The following table covers 12 crystals that contain indium and gives their density and mean nearest-neighbour distance as calculated with LDA in CP2K. The formula alone sets the mean atomic mass, so this column is not a calculated result.

| crystal | structure | density (g/cm³) | mean nearest-neighbour distance (Å) | mean atomic mass (u) |
|---|---|---|---|---|
| VInSi2O8 | I-4m2 | 4.90 | 1.687 | 29 |
| Al2InBAs4 | R3m | 4.66 | 2.321 | 60 |
| In2SbN | P-4m2 | 6.54 | 2.362 | 91 |
| GaInP2 | P3m1 | 4.60 | 2.404 | 62 |
| Ga2InBiP2 | P3m1 | 5.86 | 2.416 | 88 |
| AlGa5In2As8 | Cm | 5.32 | 2.451 | 75 |
| In2BrN | P-6m2 | 5.44 | 2.463 | 81 |
| Ga2In3As5 | R3m | 5.60 | 2.507 | 86 |
| InAlSb2 | Pmn2_1 | 5.18 | 2.672 | 96 |
| Mg2In3As3 | P4mm | 6.00 | 2.913 | 77 |
| In2BiSb3 | P-6m2 | 8.13 | 3.110 | 134 |
| LaIn | CsCl type | 7.26 | 3.352 | 127 |

At 8.13 g/cm³, the density of In2BiSb3 is the highest in the set. GaInP2 has the lowest, 4.60 g/cm³. In general, where the density is higher, the mean atomic mass is higher too. Mg2In3As3 and InAlSb2 go the other way. Mg2In3As3 has the higher density, 6.00 g/cm³ against 5.18 g/cm³, and still its mean atomic mass is lower, 77 u against 96 u. The atoms of InAlSb2 are heavier than those of Mg2In3As3, yet InAlSb2 has the lower density. Its volume per atom of 30.9 Å³ against 21.4 Å³ for Mg2In3As3 explains this, because density is mean atomic mass over volume per atom. For the 3 crystals that contain antimony, the density averages 6.62 g/cm³. The rest average 5.52 g/cm³.